**Computed density and formation energy for crystals that contain bromine**

The data set covers 14 crystals that contain bromine. For each of them it gives the density and formation energy, calculated with r2SCAN+D3(BJ) using GPAW.

<table>
<tr><th>crystal</th><th>structure</th><th>density (g/cm³)</th><th>formation energy (eV/atom)</th></tr>
<tr><td>HgBr</td><td>wurtzite</td><td>7.5</td><td>-0.2609</td></tr>
<tr><td>BiBr</td><td>C2/m</td><td>6.9</td><td>-0.6730</td></tr>
<tr><td>Bi2IBr</td><td>C2/m</td><td>6.8</td><td>-0.5933</td></tr>
<tr><td>Cd2AsBr</td><td>R3m</td><td>5.2</td><td>-0.4520</td></tr>
<tr><td>NbBr4</td><td>C2/m</td><td>4.7</td><td>-1.2888</td></tr>
<tr><td>SnPbBr6</td><td>P312</td><td>4.7</td><td>-1.0617</td></tr>
<tr><td>TiPbBr6</td><td>P312</td><td>4.6</td><td>-1.4230</td></tr>
<tr><td>Zn2PBr</td><td>P3m1</td><td>4.3</td><td>-0.5351</td></tr>
<tr><td>BeBr2</td><td>Ibam</td><td>3.5</td><td>-1.3222</td></tr>
<tr><td>K2CdH2Br2</td><td>P4/mmm</td><td>3.4</td><td>-1.0000</td></tr>
<tr><td>Ca2H2BrCl</td><td>P4mm</td><td>3.1</td><td>-1.7293</td></tr>
<tr><td>Mg2AsBr</td><td>R3m</td><td>3.0</td><td>-0.9324</td></tr>
<tr><td>BeBrCl</td><td>Ima2</td><td>2.9</td><td>-1.4841</td></tr>
<tr><td>Be2BrCl3</td><td>Cm</td><td>2.5</td><td>-1.5661</td></tr>
</table>

As a tendency, formation energy and density rise together. Entries with a higher formation energy generally show a higher density. One exception is Mg2AsBr: its formation energy is higher than that of TiPbBr6 (-0.9324 eV/atom against -1.4230 eV/atom), yet its density is lower, at 3.0 g/cm³ against 4.6 g/cm³. With a formation energy of -0.5351 eV/atom against -1.2888 eV/atom for NbBr4, Zn2PBr has the higher formation energy of the two. Here too the tendency fails, since the density of Zn2PBr (4.3 g/cm³) is lower than that of NbBr4 (4.7 g/cm³). Of the entries, 3 contain chlorine. Their mean density is 2.8 g/cm³, while the remaining crystals average 5.0 g/cm³. The highest density in the table belongs to HgBr, at 7.5 g/cm³, and the lowest to Be2BrCl3, at 2.5 g/cm³.